Films that contain arsenic: calculated density of states near the Fermi level, surface energy, mean nearest-neighbour distance and work function

For 15 films that contain arsenic, the density of states near the Fermi level, surface energy, mean nearest-neighbour distance and work function were calculated with PBEsol in the unnamed plane-wave code and are given in the table.

```json
[
  {"crystal": "Mn3As2(010)", "crystal structure": "C2/m", "film": "6.9 Å", "DOS within 0.2 eV of the Fermi level (states/eV per atom)": 0.787, "surface energy (J/m²)": 1.387, "mean nearest-neighbour distance (Å)": 2.388, "work function (eV)": 4.477},
  {"crystal": "Ni2SbAs(11-20)", "crystal structure": "P-6m2", "film": "7.5 Å", "DOS within 0.2 eV of the Fermi level (states/eV per atom)": 0.591, "surface energy (J/m²)": 1.108, "mean nearest-neighbour distance (Å)": 2.388, "work function (eV)": 4.812},
  {"crystal": "ThCo2As2(100)", "crystal structure": "P4/nmm", "film": "8.3 Å", "DOS within 0.2 eV of the Fermi level (states/eV per atom)": 0.726, "surface energy (J/m²)": 1.461, "mean nearest-neighbour distance (Å)": 2.411, "work function (eV)": 4.059},
  {"crystal": "PdAsSe(110)", "crystal structure": "P2_13", "film": "4.3 Å", "DOS within 0.2 eV of the Fermi level (states/eV per atom)": 0.288, "surface energy (J/m²)": 0.780, "mean nearest-neighbour distance (Å)": 2.417, "work function (eV)": 4.862},
  {"crystal": "BaCo2As2(101)", "crystal structure": "I4/mmm", "film": "7.3 Å", "DOS within 0.2 eV of the Fermi level (states/eV per atom)": 0.585, "surface energy (J/m²)": 1.053, "mean nearest-neighbour distance (Å)": 2.450, "work function (eV)": 3.819},
  {"crystal": "LiAuAsCl(010)", "crystal structure": "Pmmn", "film": "11.9 Å", "DOS within 0.2 eV of the Fermi level (states/eV per atom)": 0.231, "surface energy (J/m²)": 0.488, "mean nearest-neighbour distance (Å)": 2.456, "work function (eV)": 4.835},
  {"crystal": "Nb4As3P(010)", "crystal structure": "Cm", "film": "5.1 Å", "DOS within 0.2 eV of the Fermi level (states/eV per atom)": 0.830, "surface energy (J/m²)": 2.652, "mean nearest-neighbour distance (Å)": 2.491, "work function (eV)": 4.510},
  {"crystal": "Mo5As4(110)", "crystal structure": "I4/m", "film": "20.3 Å", "DOS within 0.2 eV of the Fermi level (states/eV per atom)": 0.524, "surface energy (J/m²)": 1.185, "mean nearest-neighbour distance (Å)": 2.509, "work function (eV)": 4.214},
  {"crystal": "LaRu2As2(100)", "crystal structure": "I4/mmm", "film": "4.2 Å", "DOS within 0.2 eV of the Fermi level (states/eV per atom)": 0.933, "surface energy (J/m²)": 1.393, "mean nearest-neighbour distance (Å)": 2.511, "work function (eV)": 3.809},
  {"crystal": "MoAs2(110)", "crystal structure": "C2/m", "film": "6.1 Å", "DOS within 0.2 eV of the Fermi level (states/eV per atom)": 0.743, "surface energy (J/m²)": 1.315, "mean nearest-neighbour distance (Å)": 2.531, "work function (eV)": 4.780},
  {"crystal": "SrRu2As2(100)", "crystal structure": "I4/mmm", "film": "6.2 Å", "DOS within 0.2 eV of the Fermi level (states/eV per atom)": 0.593, "surface energy (J/m²)": 1.569, "mean nearest-neighbour distance (Å)": 2.555, "work function (eV)": 4.008},
  {"crystal": "BaCr2As2(101)", "crystal structure": "I4/mmm", "film": "3.8 Å", "DOS within 0.2 eV of the Fermi level (states/eV per atom)": 0.447, "surface energy (J/m²)": 1.110, "mean nearest-neighbour distance (Å)": 2.570, "work function (eV)": 3.895},
  {"crystal": "SrNiAgAs2(100)", "crystal structure": "I-4m2", "film": "6.4 Å", "DOS within 0.2 eV of the Fermi level (states/eV per atom)": 0.496, "surface energy (J/m²)": 0.868, "mean nearest-neighbour distance (Å)": 2.581, "work function (eV)": 3.867},
  {"crystal": "Ta5As4(110)", "crystal structure": "I4/m", "film": "13.8 Å", "DOS within 0.2 eV of the Fermi level (states/eV per atom)": 0.429, "surface energy (J/m²)": 1.147, "mean nearest-neighbour distance (Å)": 2.614, "work function (eV)": 4.056},
  {"crystal": "InBiSbAs(11-20)", "crystal structure": "R3m", "film": "4.1 Å", "DOS within 0.2 eV of the Fermi level (states/eV per atom)": 0.363, "surface energy (J/m²)": 0.299, "mean nearest-neighbour distance (Å)": 2.753, "work function (eV)": 4.225}
]
```

A higher surface energy mostly goes with a higher density of states near the Fermi level in this table. An exception appears when SrRu2As2(100) is compared with Mn3As2(010). With a surface energy of 1.569 J/m² against 1.387 J/m², SrRu2As2(100) has the higher surface energy, while its density of states near the Fermi level (0.593 states/eV per atom) is lower than that of Mn3As2(010) (0.787 states/eV per atom). A similar exception appears for Ta5As4(110) relative to BaCo2As2(101). Its surface energy is higher (1.147 J/m² against 1.053 J/m²), while its density of states near the Fermi level is lower (0.429 states/eV per atom against 0.585 states/eV per atom). The highest density of states near the Fermi level in the table belongs to LaRu2As2(100), at 0.933 states/eV per atom, and the lowest to LiAuAsCl(010), at 0.231 states/eV per atom.